The table lists volume per atom, formation energy and elastic constant C11 for 9 crystals that contain germanium. All values were calculated with PBEsol in VASP.

```json
[
  {"crystal": "Ge2SnS3", "structure": "P3m1", "volume per atom (Å³)": 20.72, "formation energy (eV/atom)": -0.3234, "C11 (GPa)": 113},
  {"crystal": "Sr2TiGeO6", "structure": "Fm-3m", "volume per atom (Å³)": 11.40, "formation energy (eV/atom)": -2.8529, "C11 (GPa)": 328},
  {"crystal": "ZrGeN2", "structure": "P4/mmm", "volume per atom (Å³)": 11.83, "formation energy (eV/atom)": -0.6808, "C11 (GPa)": 346},
  {"crystal": "GeSnO4", "structure": "P-42_1m", "volume per atom (Å³)": 10.78, "formation energy (eV/atom)": -1.7458, "C11 (GPa)": 254},
  {"crystal": "Cu2AgGe", "structure": "Heusler", "volume per atom (Å³)": 13.95, "formation energy (eV/atom)": 0.0829, "C11 (GPa)": 125},
  {"crystal": "NaGe3", "structure": "Cu3Au type", "volume per atom (Å³)": 18.90, "formation energy (eV/atom)": 0.1022, "C11 (GPa)": 78},
  {"crystal": "Ba4GeBr4", "structure": "P-43m", "volume per atom (Å³)": 46.01, "formation energy (eV/atom)": -1.5446, "C11 (GPa)": 28},
  {"crystal": "InAuGe", "structure": "half-Heusler", "volume per atom (Å³)": 21.79, "formation energy (eV/atom)": 0.0887, "C11 (GPa)": 69},
  {"crystal": "CaGe2", "structure": "CdI2 type", "volume per atom (Å³)": 22.52, "formation energy (eV/atom)": -0.5054, "C11 (GPa)": 107}
]
```

In this table, a higher elastic constant C11 tends to go with a smaller volume per atom. The tendency has exceptions. The tendency does not hold for every pair. For ZrGeN2, the elastic constant C11 is higher than for GeSnO4 (346 GPa and 254 GPa), but the volume per atom is larger (11.83 Å³ and 10.78 Å³). Of all crystals in the table, ZrGeN2 has the highest elastic constant C11, with 346 GPa. Ba4GeBr4 has the lowest, with 28 GPa.